The table below gives the effective electron mass, mean nearest-neighbour distance and band gap of 7 crystals of space group P-3m1, which I calculated with revTPSS in VASP 6.6.1.

| crystal | electron mass (mₑ) | mean nearest-neighbour distance (Å) | band gap (eV) |
|---|---|---|---|
| Mg2ZnO3 | 0.294 | 2.11 | 3.065 |
| LaYAl2O6 | 0.380 | 1.95 | 3.439 |
| CaZn2P2 | 0.324 | 2.52 | 0.815 |
| Bi2O3 | 0.254 | 2.38 | 1.022 |
| LaLuAl2O6 | 0.377 | 1.94 | 3.342 |
| AlGaCu2O4 | 0.524 | 1.90 | 1.269 |
| Mg3As2 | 0.314 | 2.67 | 0.999 |

I find the largest value of band gap for LaYAl2O6, 3.439 eV, and the smallest for CaZn2P2, 0.815 eV. Where the band gap is larger, the mean nearest-neighbour distance tends to be smaller. The tendency does not hold for LaYAl2O6 and AlGaCu2O4. Although LaYAl2O6 has the larger band gap, 3.439 eV compared with 1.269 eV, its mean nearest-neighbour distance of 1.95 Å is larger than the 1.90 Å of AlGaCu2O4. The 3 crystals that contain aluminium have a mean band gap of 2.683 eV, against 1.475 eV for the others.